This table gives calculated values of the ionisation energy, band gap and electron affinity for 15 films with (001) faces. The calculations used PBE0@PBE and were carried out in GPAW. The atomic positions and cell shapes were taken from earlier relaxations carried out with PBE.

| crystal | crystal structure | film | ionisation energy (eV) | band gap (eV) | electron affinity (eV) |
|---|---|---|---|---|---|
| PbSe(001) | rock salt | 15.5 Å | 5.2 | 1.764 | 3.408 |
| SiGe6(001) | C2/m | 9.2 Å, H-capped | 5.1 | 2.011 | 3.046 |
| CdSe2(001) | Pa-3 | 6.7 Å | 5.9 | 2.244 | 3.703 |
| SiGe(001) | C2/m | 10.2 Å, H-capped | 5.5 | 2.501 | 3.042 |
| Ge3SeO5(001) | – | 11 Å, Se at the surface | 7.5 | 3.120 | 4.361 |
| TaNO(001) | P2_1/c | 7.7 Å | 7.9 | 3.856 | 4.086 |
| TlBr(001) | rock salt | 16.9 Å | 6.4 | 3.959 | 2.449 |
| SrS(001) | – | 12 Å, Sr at the surface | 5.7 | 4.340 | 1.317 |
| TlCl(001) | rock salt | 13.1 Å | 6.6 | 4.619 | 1.994 |
| SnF2(001) | P4_12_12 | 15.0 Å | 6.9 | 4.688 | 2.171 |
| HfSnO4(001) | P2_1/c | 5.4 Å | 8.6 | 4.788 | 3.780 |
| KIO4(001) | I4_1/a | 9.7 Å | 9.5 | 5.376 | 4.167 |
| K3BrCl2(001) | Immm | 6.9 Å | 6.9 | 5.872 | 1.000 |
| HfGeO4(001) | I4_1/a | 7.9 Å | 9.2 | 6.068 | 3.127 |
| Li2CO3(001) | C2/c | 5.8 Å | 7.8 | 7.367 | 0.462 |

The ionisation energy and the band gap vary largely in the same direction: a higher ionisation energy usually coincides with a larger band gap. One deviation concerns TaNO(001) and SnF2(001). The ionisation energy is higher for TaNO(001), at 7.9 eV against 6.9 eV, but the band gap of TaNO(001), 3.856 eV, is smaller than that of SnF2(001), 4.688 eV.